Using VASP, the Fermi velocity, lattice parameter a and density of states near the Fermi level of the 13 crystals with the Heusler structure collected in this table were computed with SCAN. No calculation is involved in the mean atomic mass, which follows from the composition given by the formula.

```json
[
  {"crystal": "LiAl2Pd", "mean atomic mass (u)": 41.8, "mean Fermi velocity (×10⁵ m/s)": 11.2, "a (Å)": 6.03, "DOS within 0.2 eV of the Fermi level (states/eV per atom)": 0.21},
  {"crystal": "Al2NiAg", "mean atomic mass (u)": 55.1, "mean Fermi velocity (×10⁵ m/s)": 11.3, "a (Å)": 6.01, "DOS within 0.2 eV of the Fermi level (states/eV per atom)": 0.22},
  {"crystal": "Li2LaIn", "mean atomic mass (u)": 66.9, "mean Fermi velocity (×10⁵ m/s)": 4.1, "a (Å)": 7.09, "DOS within 0.2 eV of the Fermi level (states/eV per atom)": 0.25},
  {"crystal": "Ag2AuSn", "mean atomic mass (u)": 132.9, "mean Fermi velocity (×10⁵ m/s)": 11.9, "a (Å)": 6.70, "DOS within 0.2 eV of the Fermi level (states/eV per atom)": 0.27},
  {"crystal": "Li2MgTl", "mean atomic mass (u)": 60.6, "mean Fermi velocity (×10⁵ m/s)": 10.6, "a (Å)": 6.60, "DOS within 0.2 eV of the Fermi level (states/eV per atom)": 0.28},
  {"crystal": "InNi2Sb", "mean atomic mass (u)": 88.5, "mean Fermi velocity (×10⁵ m/s)": 4.6, "a (Å)": 6.30, "DOS within 0.2 eV of the Fermi level (states/eV per atom)": 0.48},
  {"crystal": "ZrNi2Sn", "mean atomic mass (u)": 81.8, "mean Fermi velocity (×10⁵ m/s)": 4.0, "a (Å)": 6.24, "DOS within 0.2 eV of the Fermi level (states/eV per atom)": 0.53},
  {"crystal": "Al2NiRh", "mean atomic mass (u)": 53.9, "mean Fermi velocity (×10⁵ m/s)": 5.1, "a (Å)": 5.83, "DOS within 0.2 eV of the Fermi level (states/eV per atom)": 0.58},
  {"crystal": "LiNi2Sn", "mean atomic mass (u)": 60.8, "mean Fermi velocity (×10⁵ m/s)": 5.3, "a (Å)": 5.91, "DOS within 0.2 eV of the Fermi level (states/eV per atom)": 0.61},
  {"crystal": "VFe2Si", "mean atomic mass (u)": 47.7, "mean Fermi velocity (×10⁵ m/s)": 1.7, "a (Å)": 5.57, "DOS within 0.2 eV of the Fermi level (states/eV per atom)": 0.75},
  {"crystal": "ZrInNi2", "mean atomic mass (u)": 80.9, "mean Fermi velocity (×10⁵ m/s)": 3.5, "a (Å)": 6.24, "DOS within 0.2 eV of the Fermi level (states/eV per atom)": 0.75},
  {"crystal": "Ni2RuSn", "mean atomic mass (u)": 84.3, "mean Fermi velocity (×10⁵ m/s)": 1.7, "a (Å)": 5.96, "DOS within 0.2 eV of the Fermi level (states/eV per atom)": 1.01},
  {"crystal": "Ni2RuGe", "mean atomic mass (u)": 72.8, "mean Fermi velocity (×10⁵ m/s)": 1.9, "a (Å)": 5.76, "DOS within 0.2 eV of the Fermi level (states/eV per atom)": 1.04}
]
```

Among these crystals, Ni2RuGe has the highest density of states near the Fermi level, 1.04 states/eV per atom, and LiAl2Pd the lowest density of states near the Fermi level, 0.21 states/eV per atom. Crystals with a higher density of states near the Fermi level tend to have a lower Fermi velocity. One deviation concerns LiNi2Sn and Li2LaIn, where the density of states near the Fermi level is higher for LiNi2Sn (0.61 states/eV per atom, compared with 0.25 states/eV per atom for Li2LaIn) but the Fermi velocity of LiNi2Sn (5.3 ×10⁵ m/s) is higher than that of Li2LaIn (4.1 ×10⁵ m/s).